Crystals of three elements: band gap and effective electron mass

The following table presents calculated values of the band gap and effective electron mass for 7 crystals of three elements. The calculations were performed in FLEUR with PBE. Structural relaxation had been carried out beforehand with PBEsol, and the resulting structures were used without further change. It should be kept in mind that the mean atomic mass follows from the formula and is therefore not an outcome of the calculations. It is generally the case that PBE yields band gaps smaller than those obtained by measurement.

| crystal | band gap (eV) | mean atomic mass (u) | electron mass (mₑ) |
|---|---|---|---|
| SrGa2As2 (P2_1/c) | 1.014 | 75.4 | 0.32 |
| Li4NF (I4_1/a) | 2.295 | 10.1 | 0.49 |
| CdPbSe2 (R-3m) | 0.364 | 119.4 | 0.20 |
| LaGaO3 (cubic perovskite) | 3.436 | 51.3 | 0.62 |
| MgIr2O4 (spinel) | 1.151 | 67.5 | 0.54 |
| Cs2NaF3 (P-3m1) | 5.643 | 57.6 | 0.43 |
| KYS2 (R-3m) | 2.279 | 48.0 | 0.56 |

The largest effective electron mass in the table belongs to LaGaO3, at 0.62 mₑ, while the smallest is that of CdPbSe2, at 0.20 mₑ. On the whole, the mean atomic mass is lower where the effective electron mass is larger. LaGaO3 departs from this tendency: its effective electron mass is larger than that of Li4NF (0.62 mₑ against 0.49 mₑ), yet its mean atomic mass is higher (51.3 u against 10.1 u).